Using VASP with HSEsol, we calculated the minimum direct gap and electron affinity of 9 films with (11-20) faces, and the results are collected in the table. Geometries come from an earlier relaxation with LDA.

| crystal | crystal structure | film | minimum direct gap (eV) | electron affinity (eV) |
|---|---|---|---|---|
| NaNbSeS(11-20) | P-6m2 | 8.5 Å | 0.6 | 3.584 |
| TlBiTeSe(11-20) | R3m | 8.7 Å | 1.4 | 3.674 |
| AlIn2Sb3(11-20) | P3m1 | 9.0 Å | 1.7 | 3.870 |
| Al2InSb3(11-20) | P3m1 | 4.4 Å | 2.1 | 3.575 |
| BP(11-20) | wurtzite | 6.3 Å | 2.2 | 4.053 |
| Cd2TeSe(11-20) | P3m1 | 6.6 Å | 2.6 | 3.586 |
| ScAlCu2O4(11-20) | P-3m1 | 7.5 Å | 3.1 | 1.929 |
| ScAlN2(11-20) | R3m | 9.7 Å | 3.2 | 1.841 |
| Na2YTlF8(11-20) | – | 8 Å, Tl at the surface | 5.7 | 3.789 |

Here, electron affinity and minimum direct gap show no consistent connection. BP(11-20) has the largest electron affinity in the table, at 4.053 eV, and ScAlN2(11-20) the smallest, at 1.841 eV. Averaged over the 4 crystals that contain aluminium, the electron affinity is 2.804 eV. For the rest, it is 3.737 eV.